**Mean nearest-neighbour distance and density across crystals that contain arsenic**

This page collects 10 crystals that contain arsenic together with their mean nearest-neighbour distance and density, which we calculated with PBE using GPAW.

```
crystal	structure	mean nearest-neighbour distance (Å)	density (g/cm³)
BaZnAsF	P4/nmm	2.6368	5.577
Cd4BiAsCl2	P3m1	2.7415	4.996
Nb2AlAsS4	P-3m1	2.4515	4.582
GaAs	NiAs type	2.7095	6.048
In4As3N	P-43m	2.4192	5.684
Nb4AsP3	P1	2.5442	6.834
AlGa3As2P2	Cmm2	2.4250	4.131
GaB3As4	P-43m	2.1734	5.128
Hf3As2S3	P-62m	2.5927	7.853
TaNbAs3P	Cm	2.5885	8.223
```

We could not find any clear connection between the density and the mean nearest-neighbour distance in these crystals. Of all the crystals in the table, Cd4BiAsCl2 has the largest mean nearest-neighbour distance at 2.7415 Å, while GaB3As4 has the smallest at 2.1734 Å.